Surface energy and mean nearest-neighbour distance for a set of films with (110) faces

UPET 0.3.1 was used to compute the surface energy and mean nearest-neighbour distance of 18 films with (110) faces with PET-OMat-S+D3(BJ). The table collects the results.

```json
[
  {"crystal": "LuPO4(110)", "crystal structure": "I4_1/amd", "film": "7.2 Å", "surface energy (J/m²)": 1.2, "mean nearest-neighbour distance (Å)": 1.66},
  {"crystal": "SiO2(110)", "crystal structure": "rutile", "film": "5.9 Å", "surface energy (J/m²)": 1.3, "mean nearest-neighbour distance (Å)": 1.70},
  {"crystal": "VCrO4(110)", "crystal structure": "Cmcm", "film": "13.8 Å", "surface energy (J/m²)": 1.9, "mean nearest-neighbour distance (Å)": 1.77},
  {"crystal": "TiO2(110)", "crystal structure": "I4_1/amd", "film": "10.7 Å", "surface energy (J/m²)": 1.4, "mean nearest-neighbour distance (Å)": 1.85},
  {"crystal": "HfSi2C3(110)", "crystal structure": "Cmc2_1", "film": "9.9 Å", "surface energy (J/m²)": 2.4, "mean nearest-neighbour distance (Å)": 1.89},
  {"crystal": "ZrHfO4(110)", "crystal structure": "I4_1/a", "film": "3.6 Å", "surface energy (J/m²)": 1.2, "mean nearest-neighbour distance (Å)": 1.99},
  {"crystal": "GaP(110)", "crystal structure": "zinc blende", "film": "7.7 Å", "surface energy (J/m²)": 1.0, "mean nearest-neighbour distance (Å)": 2.34},
  {"crystal": "GaAlAs2(110)", "crystal structure": "I-42d", "film": "14.0 Å", "surface energy (J/m²)": 0.9, "mean nearest-neighbour distance (Å)": 2.45},
  {"crystal": "CdS(110)", "crystal structure": "zinc blende", "film": "6.3 Å", "surface energy (J/m²)": 0.6, "mean nearest-neighbour distance (Å)": 2.50},
  {"crystal": "HgS(110)", "crystal structure": "zinc blende", "film": "10.4 Å", "surface energy (J/m²)": 0.4, "mean nearest-neighbour distance (Å)": 2.53},
  {"crystal": "MgSnAs2(110)", "crystal structure": "I-42d", "film": "4.3 Å", "surface energy (J/m²)": 0.7, "mean nearest-neighbour distance (Å)": 2.56},
  {"crystal": "CdSe(110)", "crystal structure": "zinc blende", "film": "11.0 Å", "surface energy (J/m²)": 0.5, "mean nearest-neighbour distance (Å)": 2.62},
  {"crystal": "Hf2InPt2Sb(110)", "crystal structure": "I-42d", "film": "4.5 Å", "surface energy (J/m²)": 1.9, "mean nearest-neighbour distance (Å)": 2.65},
  {"crystal": "GaSb(110)", "crystal structure": "zinc blende", "film": "6.6 Å", "surface energy (J/m²)": 0.7, "mean nearest-neighbour distance (Å)": 2.66},
  {"crystal": "ZnSnSb2(110)", "crystal structure": "I-42d", "film": "9.0 Å", "surface energy (J/m²)": 0.6, "mean nearest-neighbour distance (Å)": 2.69},
  {"crystal": "CdTe(110)", "crystal structure": "zinc blende", "film": "4.7 Å", "surface energy (J/m²)": 0.3, "mean nearest-neighbour distance (Å)": 2.77},
  {"crystal": "CsCl(110)", "crystal structure": "rock salt", "film": "17.5 Å", "surface energy (J/m²)": 0.3, "mean nearest-neighbour distance (Å)": 3.43},
  {"crystal": "RbBr(110)", "crystal structure": "CsCl type", "film": "17.3 Å", "surface energy (J/m²)": 0.3, "mean nearest-neighbour distance (Å)": 3.55}
]
```

On average, the surface energy is 1.8 J/m² for the 3 crystals that contain hafnium, and 0.8 J/m² for the others. In most cases, the crystal with the higher surface energy has the smaller mean nearest-neighbour distance. The tendency does not hold for Hf2InPt2Sb(110) and GaP(110). With 1.9 J/m² against 1.0 J/m², Hf2InPt2Sb(110) has the higher surface energy, but with 2.65 Å against 2.34 Å, its mean nearest-neighbour distance is larger.